For 8 films with (10-10) faces that contain selenium, the band gap and mean nearest-neighbour distance were calculated with PBE using the unnamed code. The values are given below.

| crystal | crystal structure | film | band gap (eV) | mean nearest-neighbour distance (Å) |
|---|---|---|---|---|
| Ti3SeS2(10-10) | – | 8 Å, Se at the surface | 0.0 | 2.426 |
| Mg2Zn3SnSe3S3(10-10) | P31m | 18.1 Å | 1.3 | 2.447 |
| Zn3Cd3TeSe3S2(10-10) | P31m | 18.9 Å | 1.3 | 2.463 |
| Mg6Te2SeS3(10-10) | P31m | 6.4 Å | 2.7 | 2.483 |
| Cd6TeSe2S3(10-10) | P31m | 19.5 Å | 1.0 | 2.587 |
| Pd3Te4Se2(10-10) | – | 11 Å, Se at the surface | 0.0 | 2.630 |
| Mg2TeSe(10-10) | – | 7 Å, Se at the surface | 1.6 | 2.826 |
| SnPb2Te2Se(10-10) | P-3m1 | 3.9 Å | 0.0 | 2.938 |

When only the 3 crystals that contain magnesium are considered, the mean band gap is 1.9 eV. The rest average 0.5 eV. No clear relation between band gap and mean nearest-neighbour distance is seen in this table.